Listed below are 6 point defects in crystals that contain selenium together with their change in volume per atom, distance to the site's neighbours and substitution energy. The values come from rVV10 calculations performed in the unnamed code.

| crystal | crystal structure | defect | change in volume (%) | mean distance to neighbours (Å) | substitution energy (eV) |
|---|---|---|---|---|---|
| WSe2 | P6_3/mmc | Rh-doped, cell of 24 atoms | 0.625 | 2.609 | 2.0 |
| AlSe | P6_3mc | As-doped, cell of 48 atoms | −0.309 | 2.434 | 1.7 |
| Ge8Se7S | Pm | As-doped, cell of 32 atoms | −0.768 | 2.598 | 1.3 |
| Ga3InTeSe3 | P3m1 | Cl-doped, cell of 32 atoms | 0.245 | 2.657 | 0.1 |
| TiMoSe2S2 | P3m1 | Br-doped, cell of 24 atoms | 1.598 | 2.683 | −0.2 |
| SnSe2 | CdI2 type | Lu-doped, cell of 27 atoms | −0.349 | 2.828 | −2.6 |

Of all entries, Rh-doped WSe2 shows the highest substitution energy (2.0 eV). At the other end stands Lu-doped SnSe2, with −2.6 eV. A higher substitution energy usually goes with a smaller distance to the site's neighbours in this table. A case that does not fit is the comparison of Rh-doped WSe2 (substitution energy 2.0 eV, distance to the site's neighbours 2.609 Å) with As-doped AlSe (substitution energy 1.7 eV, distance to the site's neighbours 2.434 Å), where the higher substitution energy is accompanied by a larger distance to the site's neighbours.